Calculated lattice parameter a and elastic constant C44: crystals with the Heusler structure that contain germanium

The lattice parameter a and elastic constant C44 in the following table are calculated values. They were obtained with MACE-MPA-0 in MACE for 7 crystals with the Heusler structure that contain germanium.

| crystal | a (Å) | C44 (GPa) |
|---|---|---|
| Co2NiGe | 5.6552 | 115 |
| MnNi2Ge | 5.8204 | 80 |
| ZnNi2Ge | 5.8262 | 58 |
| MgNi2Ge | 5.9291 | 52 |
| RuWGe2 | 6.1720 | 22 |
| VRuGe2 | 6.1005 | 8 |
| Ni2AgGe | 5.9799 | 3 |

The highest elastic constant C44 in the table belongs to Co2NiGe and the lowest elastic constant C44 to Ni2AgGe. Crystals with a larger lattice parameter a tend to have a lower elastic constant C44. Not every pair fits. Take RuWGe2 (lattice parameter a 6.1720 Å, elastic constant C44 22 GPa) and Ni2AgGe (lattice parameter a 5.9799 Å, elastic constant C44 3 GPa): RuWGe2 has the larger lattice parameter a, yet its elastic constant C44 is higher.